## Computed density of states near the Fermi level, change in volume per atom and substitution energy for nickel-doped crystals that contain silicon

The table below lists the density of states near the Fermi level, change in volume per atom and substitution energy of 11 nickel-doped crystals that contain silicon, all calculated with PBEsol in the unnamed code.

```
crystal     crystal structure                      defect  DOS within 0.4 eV of the Fermi level (states/eV per atom)  change in volume (%)  substitution energy (eV)
Ca5Si3                 I4/mcm  Ni-doped, cell of 32 atoms                                                      0.482                  −0.5                     1.921
CoSi2                fluorite  Ni-doped, cell of 48 atoms                                                      0.411                  −0.1                     1.378
TiTaSi4                  F222  Ni-doped, cell of 36 atoms                                                      0.340                   0.0                     0.841
PdPt3Si4                   Pm  Ni-doped, cell of 32 atoms                                                      0.266                  −1.1                     0.343
Co3Ru2Si5              P4/mmm  Ni-doped, cell of 40 atoms                                                      0.513                   0.2                     0.287
Pd2Si                   P-62m  Ni-doped, cell of 27 atoms                                                      0.229                  −1.2                     0.272
Pt2Si                    P31m  Ni-doped, cell of 27 atoms                                                      0.214                  −1.0                     0.235
Co2PdPtSi4                 Pm  Ni-doped, cell of 32 atoms                                                      0.274                   0.2                     0.183
AlCo2Si2                P-3m1  Ni-doped, cell of 45 atoms                                                      0.306                   0.2                     0.001
TiCoSi                  P-62m  Ni-doped, cell of 27 atoms                                                      0.714                   0.2                    −0.031
IrRuSi2                P4/mmm  Ni-doped, cell of 32 atoms                                                      0.573                  −1.1                    −0.397
```

The highest substitution energy in the table belongs to Ni-doped Ca5Si3 (1.921 eV), the lowest to Ni-doped IrRuSi2 (−0.397 eV). If the crystals are sorted by substitution energy, their change in volume per atom shows no clear pattern.

Each defect is neutral, and its energy is given for atoms exchanged with the pure elements.